The table below lists the mean nearest-neighbour distance, band gap and density of 9 crystals of space group P-4m2, calculated with PW91 in SIESTA. Whereas the other quantities were calculated, the mean atomic mass is fixed by the chemical formula.

| crystal | mean atomic mass (u) | mean nearest-neighbour distance (Å) | band gap (eV) | density (g/cm³) |
|---|---|---|---|---|
| Ga2AsP | 61 | 2.4434 | 0.727 | 4.5 |
| ZnCdTe2 | 108 | 2.7202 | 0.866 | 5.6 |
| Zn2HgSn3P6 | 73 | 2.4940 | 0.000 | 4.9 |
| Ga2SbAs | 84 | 2.5803 | 0.000 | 5.1 |
| CsYCdN2 | 72 | 2.5280 | 0.249 | 4.8 |
| In2AsP | 84 | 2.6296 | 0.000 | 4.9 |
| Al2AsP | 40 | 2.4304 | 1.291 | 3.0 |
| ZrTiSi2O8 | 27 | 1.6821 | 4.035 | 2.0 |
| KYCdN2 | 54 | 2.4822 | 0.184 | 3.9 |

Crystals with a larger mean nearest-neighbour distance tend to have a higher mean atomic mass as well, although the relation is not strict. CsYCdN2 departs from this tendency: its mean nearest-neighbour distance is larger than that of Zn2HgSn3P6 (2.5280 Å against 2.4940 Å), yet its mean atomic mass is lower (72 u against 73 u). Of the crystals in the table, ZnCdTe2 has the largest mean nearest-neighbour distance (2.7202 Å) and ZrTiSi2O8 the smallest (1.6821 Å). Band gaps calculated with PW91 are usually smaller than measured values. Some of the crystals considered here exist only on paper, and calculations of this kind cannot reveal which of them can be made.